## Data set: distance to the site's neighbours and change in volume per atom of point defects in crystals that contain arsenic

This data set lists the distance to the site's neighbours and change in volume per atom of 14 point defects in crystals that contain arsenic, all calculated with SevenNet-0 in SevenNet 0.13.0.

| crystal | crystal structure | defect | mean distance to neighbours (Å) | change in volume (%) |
|---|---|---|---|---|
| AlInSbAs | P3m1 | Pb-doped, cell of 36 atoms | 2.8925 | 1.19 |
| Mn2AlAs | P2_1 | 12.5% Si | 2.6788 | -0.69 |
| InAs | wurtzite | Cd-doped, cell of 36 atoms | 2.6739 | -0.22 |
| SrMg2As2 | P-3m1 | Li-doped, −3% biaxial strain in the (0001) plane, cell of 30 atoms | 2.6843 | -0.18 |
| TaAs | I4_1md | Ge-doped, cell of 36 atoms | 2.6355 | 0.03 |
| Ag3AsS4 | Pmn2_1 | 12.5% Bi | 2.5738 | 1.03 |
| Na2Zn2SbAs | P4mm | 25% Li | 2.7298 | -0.37 |
| BaTi2As2O | P4/mmm | Hf-doped, cell of 24 atoms | 2.1200 | 2.06 |
| FeAsS | P2_1/c | 8.33% Sn | 2.5229 | 1.32 |
| Ga2In4As3P3 | P3m1 | Si-doped, cell of 36 atoms | 2.5423 | 0.79 |
| AlGaSbAs | R3m | Ge-doped, cell of 28 atoms | 2.4944 | 0.34 |
| Al2In5Sb2As5 | R3m | 25% Si | 2.5948 | -0.38 |
| Ga2AsP | C2 | C-doped, cell of 36 atoms | 2.0787 | -2.63 |
| Ga3AlAs4 | Pm | 16.7% Zn | 2.4810 | 0.07 |

Among the crystals listed, the largest change in volume per atom belongs to Hf-doped BaTi2As2O (2.06 %) and the smallest change in volume per atom to C-doped Ga2AsP (-2.63 %). There is no evident connection between the distance to the site's neighbours and the change in volume per atom of the crystals listed here.